# Results for crystals that contain zinc: mean nearest-neighbour distance, band gap and density

In this round I calculated mean nearest-neighbour distance, band gap and density for 9 crystals that contain zinc using Quantum ESPRESSO with PBEsol, and I list the values here.

```
crystal            mean nearest-neighbour distance (Å)  band gap (eV)  density (g/cm³)
MgZnCu2O4 (P3m1)                                  1.95            0.0              5.1
Zn2SO (P-4m2)                                     2.09            0.5              4.9
MgZn3O4 (Pm-3m)                                   2.13            1.2              6.1
ZnSe2 (Pa-3)                                      2.46            0.7              6.1
Zn2Ge3 (C2/m)                                     2.60            0.0              6.7
ZnGa4 (P4/nbm)                                    2.62            0.0              6.5
LiZn2Ag (Heusler)                                 2.65            0.0              7.1
Sc2Zn2CdPt (Amm2)                                 2.68            0.0              8.5
Zn6Te5Se (P-3m1)                                  2.77            0.0              7.0
```

Among these results, Zn2SO has the lowest density (4.9 g/cm³) and Sc2Zn2CdPt the highest density (8.5 g/cm³). On the whole, a higher density is mostly found in the crystals whose mean nearest-neighbour distance is larger. The trend does not hold for Zn2SO and MgZnCu2O4. Although the mean nearest-neighbour distance of Zn2SO is larger (2.09 Å compared with 1.95 Å), its density of 4.9 g/cm³ is lower than the 5.1 g/cm³ of MgZnCu2O4. The mean density differs between the two groups, at 5.4 g/cm³ for the 3 crystals that contain oxygen and 7.0 g/cm³ for all others.